**Computed ionisation energy, electron affinity and band gap for films with (11-20) faces that contain chlorine**

Listed below are 11 films with (11-20) faces that contain chlorine with their ionisation energy, electron affinity and band gap, each worked out in GPAW with HSE06@PBE. The atomic positions and cell shapes were relaxed in advance, using PBEsol.

```
crystal,crystal structure,film,ionisation energy (eV),electron affinity (eV),band gap (eV)
LiInAsCl(11-20),R3m,8.4 Å,5.67,3.35,2.3
Na3YCl6(11-20),R-3,10.5 Å,8.05,2.12,5.9
Cd4BiPCl2(11-20),–,"9 Å, Bi at the surface",5.13,3.78,1.4
Ca2SbCl(11-20),P3m1,6.9 Å,4.18,2.53,1.6
Li3AgPCl(11-20),R3m,7.1 Å,4.97,2.38,2.6
Li4NCl(11-20),R-3m,3.6 Å,3.65,1.75,1.9
CsBiClF5(11-20),–,"8 Å, Cl at the surface",9.56,5.73,3.8
K2BrCl(11-20),R-3m,4.5 Å,6.76,1.38,5.4
Ag2BrCl(11-20),R-3m,5.9 Å,6.50,4.40,2.1
Cs2BrCl(11-20),R-3m,10.0 Å,6.23,1.12,5.1
Na2HCl(11-20),R-3m,7.4 Å,5.58,1.31,4.3
```

Of all the crystals in the table, CsBiClF5(11-20) has the highest ionisation energy at 9.56 eV, while Li4NCl(11-20) has the lowest ionisation energy at 3.65 eV. The band gap and the ionisation energy mostly go up together in this table: a larger band gap usually comes with a higher ionisation energy.

Na2HCl(11-20) goes against this: its band gap is larger than that of Ag2BrCl(11-20) (4.3 eV against 2.1 eV), yet its ionisation energy is lower (5.58 eV against 6.50 eV). Comparing Li4NCl(11-20) with Cd4BiPCl2(11-20) gives a further exception. Although Li4NCl(11-20) has the larger band gap of the two (1.9 eV versus 1.4 eV), its ionisation energy is lower: 3.65 eV for Li4NCl(11-20) and 5.13 eV for Cd4BiPCl2(11-20). Taking the 3 crystals that contain lithium on their own, their ionisation energy averages 4.76 eV. For the remaining crystals the mean is 6.50 eV.